## Static permittivity and refractive index of crystals that contain oxygen

Using the unnamed code at the r2SCAN level, we obtain the static permittivity and refractive index for 9 crystals that contain oxygen. The table below summarizes them.

```
crystal    structure  static relative permittivity  long-wavelength refractive index
Sr2SiO4       I4/mmm                          17.4                              1.88
YAlO3       P6_3/mmc                          14.7                              1.88
InI3O9          P6_3                           6.9                              1.88
Sr2HfSnO6      Fm-3m                          59.8                              1.97
Zr2SiGeO8      I-4m2                          13.8                              2.00
ScInO3            Cm                          17.2                              2.07
LiTaO3           R3c                          37.7                              2.15
In2O3           Pbcn                          13.5                              2.16
ZrO2          Pca2_1                          25.8                              2.25
```

Across the table, the static permittivity and the refractive index vary without a recognizable pattern. The mean static permittivity is 12.5 among the 3 crystals that contain indium and 28.2 among the others. Sr2HfSnO6 shows the highest static permittivity in the table (59.8), while InI3O9 shows the lowest (6.9).